The table lists 10 point defects in crystals that contain oxygen. For each one it gives the distance to the site's neighbours and change in volume per atom. All values were calculated with PBEsol+U in SIESTA.

\begin{tabular}{lrrrr}
\hline
crystal & crystal structure & defect & mean distance to neighbours (Å) & change in volume (\%) \\
\hline
WO3 & P6/mmm & 16.7\% Mn & 1.89 & -1.4 \\
NiMoO4 & P2/c & Al-doped, cell of 24 atoms & 1.93 & -1.7 \\
ZnSnO3 & R-3 & Fe-doped, cell of 40 atoms & 1.99 & -1.7 \\
Zr2N2O & Immm & 10\% V, +3\% biaxial strain in the (100) plane & 2.00 & -2.0 \\
RhAgO2 & R-3m & 25\% Mn & 2.01 & -0.3 \\
CdTiO3 & R-3 & 8.33\% N & 2.01 & 0.8 \\
Mg2SnO4 & spinel & In-doped, cell of 28 atoms & 2.07 & 0.9 \\
Li2Ti6O13 & C2/m & 3.85\% N & 2.09 & 0.5 \\
ZrHf2TiO8 & Pmm2 & 6.25\% N & 2.13 & 0.8 \\
InCuO2 & P6\_3/mmc & Pb-doped, cell of 32 atoms & 2.33 & 2.3 \\
\hline
\end{tabular}

At the top for distance to the site's neighbours stands Pb-doped InCuO2, with 2.33 Å. At the bottom stands WO3 with 16.7% Mn, with 1.89 Å. There is a clear trend. A larger distance to the site's neighbours tends to come with a larger change in volume per atom. A few crystals may break it. The tendency does not hold for Zr2N2O with 10% V and WO3 with 16.7% Mn. With 2.00 Å against 1.89 Å, Zr2N2O with 10% V has the larger distance to the site's neighbours, but with -2.0 % against -1.4 %, its change in volume per atom is smaller.